### Results for crystals of space group C2/m that contain copper: volume per atom and density of states near the Fermi level

For 12 crystals of space group C2/m that contain copper, I calculated the volume per atom and density of states near the Fermi level with PBEsol, using VASP 6.6.1. The values are collected below.

```
crystal    volume per atom (Å³)  DOS within 0.2 eV of the Fermi level (states/eV per atom)
Al3Cu3Ag2                14.121                                                       0.22
LiCuAgS2                 18.368                                                       0.25
LiCuAgSe2                20.975                                                       0.31
Cu2AgSn2                 17.651                                                       0.33
Al2CuRh                  13.505                                                       0.35
LiCuAgTe2                25.404                                                       0.36
Cu3Pt                    12.422                                                       0.36
Ni2Cu5                   11.010                                                       0.51
Cu3Ru                    12.011                                                       0.53
CuPt                     13.384                                                       0.66
Al3Cu3Ru4                12.825                                                       0.78
Co3Cu2                   10.767                                                       1.05
```

The highest density of states near the Fermi level in the table belongs to Co3Cu2 (1.05 states/eV per atom), and the lowest to Al3Cu3Ag2 (0.22 states/eV per atom). The density of states near the Fermi level and the volume per atom broadly move in opposite directions. Crystals with a higher density of states near the Fermi level mostly have a smaller volume per atom. One departure from the trend: LiCuAgTe2 has a higher density of states near the Fermi level than Al3Cu3Ag2 (0.36 states/eV per atom versus 0.22 states/eV per atom), while its volume per atom is larger (25.404 Å³ versus 14.121 Å³).